# Worked example with crystals of space group P4/mnc: volume per atom, minimum direct gap and lattice parameter c

In this example, VASP and r2SCAN were used to calculate the volume per atom, minimum direct gap and lattice parameter c for 6 crystals of space group P4/mnc, and the results are collected in the table below.

| crystal | volume per atom (Å³) | minimum direct gap (eV) | c (Å) |
|---|---|---|---|
| K2SnI6 | 42.46 | 0.942 | 12.2464 |
| K2TeBr6 | 34.34 | 2.602 | 11.1427 |
| K2PbBr6 | 34.13 | 0.951 | 11.3140 |
| K2SnBr6 | 33.24 | 2.015 | 11.0590 |
| K2GeBr6 | 31.21 | 1.304 | 10.8366 |
| K2SnCl6 | 27.87 | 3.256 | 10.3222 |

- Looking down the column, K2SnCl6 has the largest minimum direct gap in the table (3.256 eV), while K2SnI6 has the smallest (0.942 eV).
- One trend stands out: when the minimum direct gap is larger, the lattice parameter c is in most cases smaller.
- Exceptions do occur, such as K2TeBr6 compared with K2GeBr6. With 2.602 eV against 1.304 eV, K2TeBr6 has the larger minimum direct gap, but its lattice parameter c (11.1427 Å) is larger than that of K2GeBr6 (10.8366 Å).
- Consider the series K2GeBr6 1.304 eV, K2SnBr6 2.015 eV, K2PbBr6 0.951 eV. From one crystal to the next, a single element is replaced by the one below it in the same group, yet the minimum direct gap follows no single direction.